### Comparing crystals that contain tellurium by minimum direct gaps

For 11 crystals that contain tellurium, the table gives the minimum direct gaps as calculated with LDA. The calculations were run in GPAW. Before these calculations, the structures had been relaxed with a different method, r2SCAN+rVV10. The mean atomic mass is taken from the formula of each crystal and does not come from the calculations.

| crystal | structure | mean atomic mass (u) | minimum direct gap (eV) |
|---|---|---|---|
| SiTe | Cmc2_1 | 77.8 | 0.33 |
| Mo4Te4Se3S | Pm | 96.9 | 0.93 |
| W2TeS3 | P3m1 | 98.6 | 1.00 |
| IrTe6Cl3 | R-3c | 106.4 | 1.28 |
| Sn2TeSe | P2_1/m | 111.0 | 0.56 |
| InGeTe3 | P-31m | 114.0 | 0.50 |
| W2TeSe3 | P3m1 | 122.0 | 1.08 |
| SnTe | Pnma | 123.2 | 0.54 |
| SnTe | Cmc2_1 | 123.2 | 0.68 |
| IrTe6I3 | R-3c | 133.9 | 0.76 |
| W4Te7Se | Pm | 142.3 | 0.84 |

The values in the table do not show any clear tendency linking the minimum direct gap with the mean atomic mass. Among the crystals, 3 contain tungsten. Their mean minimum direct gap is 0.97 eV, compared with 0.70 eV for the remaining ones.